### Calculated values: substitution energy, change in volume per atom and distance to the site's neighbours of point defects in crystals that contain germanium

Calculations with PET-OMAD-S in UPET supplied the substitution energy, change in volume per atom and distance to the site's neighbours of the 10 point defects in crystals that contain germanium shown in the table.

| crystal | crystal structure | defect | substitution energy (eV) | change in volume (%) | mean distance to neighbours (Å) |
|---|---|---|---|---|---|
| Ti2GeC | P6_3/mmc | Zr-doped, cell of 32 atoms | 0.3 | 1.603 | 2.23 |
| SiGe2 | P3m1 | As-doped, cell of 36 atoms | 0.5 | 0.824 | 2.50 |
| Hf2V2SiGe | P4mm | Mo-doped, cell of 24 atoms | 0.2 | 0.595 | 2.60 |
| SnGeSiC | R3m | Ga-doped, cell of 28 atoms | 0.7 | 0.493 | 1.99 |
| Si3Ge2 | R-3m | Ga-doped, cell of 30 atoms | 0.1 | 0.454 | 2.41 |
| Si7Ge | Pm | As-doped, cell of 32 atoms | 0.2 | -0.064 | 2.42 |
| Ge3Sn5 | P-43m | P-doped, cell of 32 atoms | 0.1 | -0.227 | 2.64 |
| Ni6Pt2Si3Ge | Pm | Ga-doped, cell of 24 atoms | 0.3 | -0.314 | 2.57 |
| Zr5Ge3 | P6_3/mcm | Ti-doped, cell of 32 atoms | 0.6 | -0.738 | 3.20 |
| GeO2 | P4_2/mnm | P-doped, cell of 48 atoms | 0.3 | -1.089 | 1.75 |

The change in volume per atom ranges from -1.089 % for P-doped GeO2 to 1.603 % for Zr-doped Ti2GeC. Across the table, the distance to the site's neighbours and the change in volume per atom vary without a recognizable connection.

The defects are neutral, and their energies refer to atoms exchanged with the pure elements.